## Formation energy, mean nearest-neighbour distance and band gap for crystals of space group I4_1/amd

Calculated values (r2SCAN, VASP) of the formation energy, mean nearest-neighbour distance and band gap are tabulated for 9 crystals of space group I4_1/amd.

| crystal | formation energy (eV/atom) | mean nearest-neighbour distance (Å) | band gap (eV) |
|---|---|---|---|
| ZrSe2 | -1.437 | 2.6664 | 0.224 |
| ThSi2 | -0.615 | 2.6461 | 0.000 |
| TiSe2 | -1.104 | 2.5211 | 0.000 |
| NbO2 | -2.777 | 2.0069 | 0.000 |
| LiGaO2 | -2.202 | 1.9710 | 4.154 |
| CsReO4 | -1.977 | 1.9672 | 4.602 |
| BaWO4 | -2.835 | 1.9408 | 4.929 |
| LuTaO4 | -3.397 | 1.9119 | 4.863 |
| ZrSiO4 | -3.470 | 1.7101 | 5.228 |

Formation energy: maximum for ThSi2 (-0.615 eV/atom), minimum for ZrSiO4 (-3.470 eV/atom). A higher formation energy tends to go with a larger mean nearest-neighbour distance, though not in every case. An exception is CsReO4: its formation energy is higher than that of NbO2 (-1.977 eV/atom against -2.777 eV/atom), yet its mean nearest-neighbour distance is smaller (1.9672 Å against 2.0069 Å). A mean formation energy of -2.776 eV/atom is found for the 6 crystals that contain oxygen, against -1.052 eV/atom for the rest.